This table covers 8 crystals of space group Fm-3m. It gives their lattice parameter a and density, calculated with PBEsol+D3(BJ)+ATM. The program was GPAW 26.7.0.

\begin{tabular}{lrr}
\hline
crystal & a (Å) & density (g/cm³) \\
\hline
AlCu3 & 5.72 & 7.7 \\
Ti3Al & 6.29 & 4.6 \\
Ti3Sn & 6.43 & 6.6 \\
Fe3Ge & 5.62 & 9.0 \\
Ta3Ru & 6.34 & 16.7 \\
Ti3Ta & 6.36 & 8.4 \\
Mn3Si & 5.55 & 7.5 \\
Ti3Si & 6.14 & 4.9 \\
\hline
\end{tabular}

The lattice parameter a ranges from 5.55 Å for Mn3Si to 6.43 Å for Ti3Sn. No consistent relation between the lattice parameter a and the density appears in this set. The lattice parameter a is almost equal for Ta3Ru (6.34 Å) and Ti3Ta (6.36 Å). The density is not: 16.7 g/cm³ against 8.4 g/cm³.